## Maximum atomic spin moment, maximum gap near the Fermi level and defect formation energy computed for a set of point defects in crystals that contain aluminium

The table lists the maximum atomic spin moment, maximum gap near the Fermi level and defect formation energy of 9 point defects in crystals that contain aluminium, calculated with PBEsol in VASP.

```
crystal  crystal structure                                                                  defect  max. spin moment of an atom (μB)  max. gap near the Fermi level (eV)  defect formation energy (eV)
AlN               wurtzite     N vacancy, +1% biaxial strain in the (0001) plane, cell of 35 atoms                             0.044                                 2.7                           3.1
AlF3                  R-3c                                       Al interstitial, cell of 33 atoms                             0.115                                 3.9                          21.3
Y2AlN3                  R3                      N vacancy (next to 1 Al and 3 Y), cell of 23 atoms                             0.131                                 0.8                           4.1
LiAlH4                Cmm2  Al vacancy, +0.75% biaxial strain in the (110) plane, cell of 47 atoms                             0.231                                 1.7                           6.4
AlGaO3                 R32                                            Al vacancy, cell of 39 atoms                             0.323                                 3.8                          12.2
AlGa2N3              I-4m2                                            Al vacancy, cell of 29 atoms                             0.412                                 1.8                           9.3
ScAl2N3               P3m1                                            Sc vacancy, cell of 23 atoms                             0.470                                 1.8                           9.4
Al4SnO8               C2/m                              Al vacancy (4-fold site), cell of 25 atoms                             0.529                                 3.2                          12.4
Al2CoO4             spinel                                     Co-on-Al antisite, cell of 28 atoms                             2.494                                 0.6                           4.7
```

A higher defect formation energy mostly goes with a larger maximum gap near the Fermi level in this table. An exception appears when the Al vacancy in LiAlH4 is compared with the N vacancy in AlN. With a defect formation energy of 6.4 eV against 3.1 eV, the Al vacancy in LiAlH4 has the higher defect formation energy, while its maximum gap near the Fermi level (1.7 eV) is smaller than that of the N vacancy in AlN (2.7 eV).

The defects are neutral. For their energies, atoms are taken from or given to the pure elements.